Computed volume per atom and density, crystals of space group Pmm2

The table below gives calculated volume per atom and density for 9 crystals of space group Pmm2, obtained with r2SCAN as implemented in VASP 6.6.1.

| crystal | volume per atom (Å³) | density (g/cm³) |
|---|---|---|
| AlGaTeS2 | 25.8 | 3.7 |
| Al4Sb3As | 27.8 | 4.1 |
| MgNiPI | 24.3 | 4.1 |
| BePbSeS | 24.4 | 5.6 |
| Cd3HgSe2S2 | 27.3 | 5.8 |
| Al4NiCu2Rh | 12.7 | 6.5 |
| Zn3Ag3Sn2 | 18.7 | 8.4 |
| HfTiNb2N4 | 10.6 | 9.2 |
| NbPt2Mo | 15.7 | 15.3 |

On the whole, density and volume per atom move in opposite directions: where the density is higher, the volume per atom tends to be smaller. The trend does not hold for Cd3HgSe2S2 and MgNiPI. Although Cd3HgSe2S2 has the higher density of the two (5.8 g/cm³ versus 4.1 g/cm³), its volume per atom of 27.3 Å³ is larger than that of MgNiPI (24.3 Å³). Heavier atoms explain why Cd3HgSe2S2 is denser than MgNiPI despite its larger volume per atom. The mean atomic mass is 95.0 u for Cd3HgSe2S2 and 60.2 u for MgNiPI.